## Mean nearest-neighbour distance and density of states near the Fermi level for a set of crystals that contain tellurium

Listed here are 10 crystals that contain tellurium with their mean nearest-neighbour distance and density of states near the Fermi level, calculated with PBEsol in Quantum ESPRESSO 7.5.

| crystal | structure | mean nearest-neighbour distance (Å) | DOS within 0.2 eV of the Fermi level (states/eV per atom) |
|---|---|---|---|
| Bi3Sb2Te5 | R-3m | 3.16 | 0.6 |
| HgPbTe2 | R-3m | 3.08 | 0.4 |
| Li3SbTe4 | Pm-3m | 2.94 | 0.6 |
| In3Te2S | P-3m1 | 2.92 | 0.4 |
| Cd2TeSe | R-3m | 2.88 | 0.3 |
| CrTe | rock salt | 2.81 | 0.5 |
| ZrTe | zinc blende | 2.78 | 1.6 |
| Ga2TeS | P4/mmm | 2.77 | 0.3 |
| Sc2TeSe | R-3m | 2.73 | 0.6 |
| Mn2TeSe | P-4m2 | 2.57 | 0.5 |

The mean nearest-neighbour distance and the density of states near the Fermi level show no clear relation in this table. Bi3Sb2Te5 has the largest mean nearest-neighbour distance, at 3.16 Å, and Mn2TeSe the smallest, at 2.57 Å.